Crystals of space group C2/c: minimum direct gaps

For 17 crystals of space group C2/c, the minimum direct gaps were calculated in GPAW with PBEsol. The results are tabulated here. The mean atomic mass is not a calculated result. It follows from the formula.

```
crystal,minimum direct gap (eV),mean atomic mass (u)
CaPb2O5,0.5,66.81
Zr3HfSe8,0.5,90.33
PdP2,0.6,56.12
SnO2,0.7,50.24
Pb2TeS5,0.8,87.79
Zr3HfS8,0.8,59.05
LaBiO4,1.1,68.65
SnSeO4,2.7,43.61
Nb2O5,2.7,37.97
CaGe2O5,2.7,33.17
CaTiSiO5,3.2,24.50
Zn2Te3O8,3.2,49.35
PbSeO4,3.4,58.36
Mg2Te3O8,3.4,43.03
KNaTiO3,3.7,26.33
Zr3HfO8,4.1,48.35
CaSi2O5,5.2,22.03
```

In most cases, the mean atomic mass is lower where the minimum direct gap is larger. PbSeO4 has a larger minimum direct gap than SnSeO4 (3.4 eV against 2.7 eV). Its mean atomic mass is nevertheless higher: 58.36 u against 43.61 u. The 13 crystals that contain oxygen have a mean minimum direct gap of 2.8 eV, the others one of 0.7 eV. Along Zr3HfO8 4.1 eV, Zr3HfS8 0.8 eV, Zr3HfSe8 0.5 eV, one element moves down its group and the minimum direct gap drops each time.